# Crystals of two elements and their calculated shear modulus, elastic constant C11 and elastic constant C44

This table covers 14 crystals of two elements. For each crystal it gives the shear modulus, elastic constant C11 and elastic constant C44. The values come from calculations with PET-OMat-S+D3(BJ), run in UPET 0.3.1.

<table>
<tr><th>crystal</th><th>structure</th><th>shear modulus (GPa)</th><th>C11 (GPa)</th><th>C44 (GPa)</th></tr>
<tr><td>GaN</td><td>wurtzite</td><td>115.51</td><td>339.99</td><td>100.0</td></tr>
<tr><td>WS2</td><td>P6_3/mmc</td><td>39.41</td><td>230.63</td><td>13.3</td></tr>
<tr><td>La2O3</td><td>P-3m1</td><td>40.72</td><td>207.38</td><td>59.7</td></tr>
<tr><td>ZrSe2</td><td>CdI2 type</td><td>29.19</td><td>111.68</td><td>19.1</td></tr>
<tr><td>Sc2Se3</td><td>R-3m</td><td>23.66</td><td>97.86</td><td>14.9</td></tr>
<tr><td>AlCl3</td><td>R-3c</td><td>35.61</td><td>81.25</td><td>42.6</td></tr>
<tr><td>Sn3N4</td><td>I-43d</td><td>31.19</td><td>80.99</td><td>70.8</td></tr>
<tr><td>InS</td><td>P6_3/mmc</td><td>17.79</td><td>75.28</td><td>10.8</td></tr>
<tr><td>Sb2S3</td><td>P-3m1</td><td>16.52</td><td>75.01</td><td>14.1</td></tr>
<tr><td>InS</td><td>P-6m2</td><td>17.77</td><td>72.94</td><td>11.5</td></tr>
<tr><td>MgBr2</td><td>CdI2 type</td><td>12.44</td><td>67.00</td><td>5.3</td></tr>
<tr><td>VI2</td><td>CdI2 type</td><td>14.95</td><td>66.13</td><td>9.6</td></tr>
<tr><td>MgI2</td><td>CdI2 type</td><td>11.41</td><td>51.55</td><td>5.9</td></tr>
<tr><td>PF5</td><td>I4/m</td><td>13.58</td><td>15.49</td><td>14.4</td></tr>
</table>

The shear modulus ranges from 11.41 GPa for MgI2 to 115.51 GPa for GaN. As a rule, a higher elastic constant C11 goes with a higher shear modulus in this table. Compare ZrSe2 with AlCl3. The elastic constant C11 is higher for ZrSe2 (111.68 GPa against 81.25 GPa). The shear modulus is lower for ZrSe2 (29.19 GPa against 35.61 GPa). This runs against the tendency. The tendency also fails for Sc2Se3 and Sn3N4. Here Sc2Se3 has a higher elastic constant C11 (97.86 GPa versus 80.99 GPa). Its shear modulus, however, is lower (23.66 GPa versus 31.19 GPa).